Below are outward shift of the neighbours and defect formation energy for 10 point defects in crystals that contain antimony. All numbers come from our own PET-OMat-S calculations in UPET 0.3.1.

```
crystal      crystal structure                                                defect  mean outward shift of neighbours (Å)  defect formation energy (eV)
Al4Sb3As                 I-42m                   Sb-on-Al antisite, cell of 32 atoms                                   0.3                         1.572
AlGa4Sb5                   R3m     Sb-on-Ga antisite (site 3 of 4), cell of 30 atoms                                   0.2                         1.584
B4SbP3                   P-43m                     P-on-B antisite, cell of 32 atoms                                   0.2                         2.173
AlGa5Sb3P3                P3m1      Sb-on-P antisite (site 3 of 3), cell of 36 atoms                                   0.2                         0.325
LaSb2                     Cmce                          La vacancy, cell of 23 atoms                                   0.0                         1.012
AuSb2                     Pa-3                   Au-on-Sb antisite, cell of 24 atoms                                  -0.1                         0.398
Al7GaSb4As4                 Cm            As vacancy (site 2 of 4), cell of 31 atoms                                  -0.1                         3.143
GaIn2SbAs2                P3m1                   As-on-Sb antisite, cell of 24 atoms                                  -0.1                        -0.420
Al3SbAsP                  P3m1  Al vacancy (next to 1 As and 3 Sb), cell of 23 atoms                                  -0.3                         1.954
Ga3In2Sb5                  R3m            Sb vacancy (site 2 of 5), cell of 29 atoms                                  -0.3                         1.754
```

Among these crystals, the As vacancy in Al7GaSb4As4 shows the highest defect formation energy (3.143 eV), while the As-on-Sb antisite in GaIn2SbAs2 shows the lowest (-0.420 eV). The outward shift of the neighbours and the defect formation energy vary here without any clear connection.

The energies listed are for neutral defects, where atoms move to or from the pure elements.